All values in this table were calculated with PET-OMat-S, using UPET. It covers the elastic constant C11 and mean nearest-neighbour distance of 14 crystals of space group Pm-3m.

```
crystal   C11 (GPa)  mean nearest-neighbour distance (Å)
HfTa3C4       623.3                                 2.26
Co4C          393.1                                 2.01
Ni3AgC        317.0                                 2.07
CdNi3N        289.7                                 2.09
Pd4C          267.7                                 2.23
Ti3CdN        245.9                                 2.27
MgMn3C        231.0                                 2.11
Sc3GaC        218.6                                 2.43
Ti3CoSi8      140.2                                 2.34
Sb            132.5                                 3.09
SiBi7         126.5                                 3.22
Mg3InC        106.8                                 2.44
Li3VTe4        96.1                                 2.99
GaIn3Br3       72.3                                 3.00
```

A higher elastic constant C11 mostly went together with a smaller mean nearest-neighbour distance. HfTa3C4 and CdNi3N went against this trend. HfTa3C4 had the higher elastic constant C11 of the two (623.3 GPa against 289.7 GPa), yet its mean nearest-neighbour distance was larger: 2.26 Å against 2.09 Å. A mean elastic constant C11 of 308.2 GPa was found for the 7 crystals that contain carbon, compared with 157.6 GPa for the remainder. The elastic constant C11 ranged from 72.3 GPa for GaIn3Br3 to 623.3 GPa for HfTa3C4.